For 13 crystals that contain zinc, the band gaps were computed with PBE0@PBE in GPAW. The table shows them. The structures used here were relaxed beforehand with PBEsol. The mean atomic mass column comes from the formula, not from the calculations.

```
crystal      structure  mean atomic mass (u)  band gap (eV)
K2MgZnF6         Fm-3m                 28.19           9.14
LiNbZnO4        P4_122                 32.75           5.67
Mg3ZnO4          P-43m                 25.29           5.20
ZnGa4CdO8        F-43m                 41.76           4.36
ZnTeO4           F-43m                 42.83           4.34
ZnBeSe2          P-4m2                 58.08           4.23
MgZn3O4             Pm                 35.56           3.85
MgZnSe2         P6_3mc                 61.91           3.39
MgZn2CdSe4          Pm                 72.92           2.98
Mg2ZnCdO4         P4mm                 36.30           2.78
MgZnCd2Te4      P222_1                103.11           2.74
Na4Mg3ZnAs4      I-42m                 44.16           2.14
Na2MgZnAs2       P-4m2                 47.58           1.85
```

K2MgZnF6 has the largest band gap in the table (9.14 eV). The smallest band gap belongs to Na2MgZnAs2 (1.85 eV). As a tendency, a higher mean atomic mass goes with a smaller band gap. Not every pair follows the tendency. ZnBeSe2 has a higher mean atomic mass than Mg2ZnCdO4 (58.08 u against 36.30 u), yet its band gap of 4.23 eV is larger than the 2.78 eV of Mg2ZnCdO4. The same kind of exception occurs for MgZnSe2 and Na4Mg3ZnAs4. Although MgZnSe2 has the higher mean atomic mass of the two (61.91 u against 44.16 u), its band gap is larger: 3.39 eV against 2.14 eV.